## Calculated distance to the site's neighbours, change in volume per atom and substitution energy for iodine-doped crystals that contain selenium

Below are distance to the site's neighbours, change in volume per atom and substitution energy of 7 iodine-doped crystals that contain selenium. All values were calculated with PET-OMat-S using UPET.

| crystal | crystal structure | defect | mean distance to neighbours (Å) | change in volume (%) | substitution energy (eV) |
|---|---|---|---|---|---|
| CdCu2SnTe2Se2 | Fmm2 | I-doped, cell of 32 atoms | 2.8933 | 0.97 | 0.164 |
| Mg2Cd3Se5 | I-4m2 | I-doped, cell of 50 atoms | 3.0400 | 1.32 | 0.503 |
| Sn2SeS3 | Imm2 | I-doped, cell of 24 atoms | 3.0800 | 2.71 | 0.172 |
| Cd4Hg2Se5S | P3m1 | I-doped, cell of 36 atoms | 3.0834 | 2.02 | 0.310 |
| Cd4TeSe3 | P3m1 | I-doped, +2.4% biaxial strain in the (0001) plane, cell of 32 atoms | 3.0926 | 1.40 | 0.337 |
| Cd2TeSe | P-4m2 | I-doped, cell of 32 atoms | 3.1414 | 2.45 | 0.279 |
| Hg3Te2Se | I-4m2 | I-doped, cell of 30 atoms | 3.2296 | 2.78 | −0.376 |

The change in volume per atom and the distance to the site's neighbours tend to increase together across the table. The trend breaks for I-doped Sn2SeS3 and I-doped Cd4TeSe3. Although the change in volume per atom of I-doped Sn2SeS3 is larger, at 2.71 % against 1.40 %, its distance to the site's neighbours of 3.0800 Å is smaller than the 3.0926 Å of I-doped Cd4TeSe3. The defects are neutral. Their energies are for atoms exchanged with the pure elements.